**Results for crystals of three elements: elastic constant C12, mean nearest-neighbour distance and elastic constant C11**

The table lists elastic constant C12, mean nearest-neighbour distance and elastic constant C11 for 12 crystals of three elements, calculated with MACE-MPA-0+D3(BJ) in MACE.

```
crystal,structure,C12 (GPa),mean nearest-neighbour distance (Å),C11 (GPa)
Ga8Se5S3,P3m1,31.4,2.415,100.78
Zr5SeS9,P3m1,30.5,2.569,149.31
Sc2Te2Se,R3m,11.6,2.771,77.29
Cs2PtI6,Fm-3m,8.9,3.005,16.70
WSeS,P6_3mc,39.9,2.453,213.82
Zn3CdS4,P-43m,64.1,2.364,89.60
YScN2,P-4m2,86.8,2.160,175.69
Mg2TeSe,R-3m,35.5,2.791,105.15
CaZrO3,cubic perovskite,78.7,2.241,346.10
Ca3GeO,Pm-3m,31.0,2.557,118.61
Cu2ICl,P4mm,16.9,2.461,65.73
SiGeN2,P3m1,88.0,1.813,255.00
```

Crystals whose elastic constant C12 is higher tend to have a smaller mean nearest-neighbour distance. This does not hold for Mg2TeSe and Cu2ICl. Although Mg2TeSe has the higher elastic constant C12 (35.5 GPa against 16.9 GPa), its mean nearest-neighbour distance of 2.791 Å is larger than the 2.461 Å of Cu2ICl. Values of mean nearest-neighbour distance run from 1.813 Å (SiGeN2) up to 3.005 Å (Cs2PtI6).